# A table of Fermi velocity, density, density of states near the Fermi level and mean nearest-neighbour distance for crystals that contain aluminium

Using CP2K 2026.2 with optB88-vdW, we calculated the Fermi velocity, density, density of states near the Fermi level and mean nearest-neighbour distance of 6 crystals that contain aluminium. The results are tabulated here.

<table>
<tr><th>crystal</th><th>mean Fermi velocity (×10⁵ m/s)</th><th>density (g/cm³)</th><th>DOS within 0.2 eV of the Fermi level (states/eV per atom)</th><th>mean nearest-neighbour distance (Å)</th></tr>
<tr><td>ScAl (CsCl type)</td><td>4.383</td><td>3.1</td><td>0.42</td><td>2.9210</td></tr>
<tr><td>ZnAl (R-3m)</td><td>14.018</td><td>4.7</td><td>0.34</td><td>2.8292</td></tr>
<tr><td>Li2AlAg (F-43m)</td><td>10.000</td><td>3.9</td><td>0.33</td><td>2.7435</td></tr>
<tr><td>AlRu2W (Heusler)</td><td>2.422</td><td>11.9</td><td>1.04</td><td>2.6576</td></tr>
<tr><td>AlCu (R-3m)</td><td>9.704</td><td>5.4</td><td>0.33</td><td>2.6137</td></tr>
<tr><td>Al2NiRu (Heusler)</td><td>4.371</td><td>6.9</td><td>0.42</td><td>2.5553</td></tr>
</table>

Where the density is higher, the mean nearest-neighbour distance is usually smaller. For ZnAl and Li2AlAg, the trend is reversed: 4.7 g/cm³ against 3.9 g/cm³ in density, but 2.8292 Å against 2.7435 Å in mean nearest-neighbour distance, so the mean nearest-neighbour distance of ZnAl is larger. With 2.9210 Å, the mean nearest-neighbour distance of ScAl is the largest in the set. At the other end, Al2NiRu has 2.5553 Å.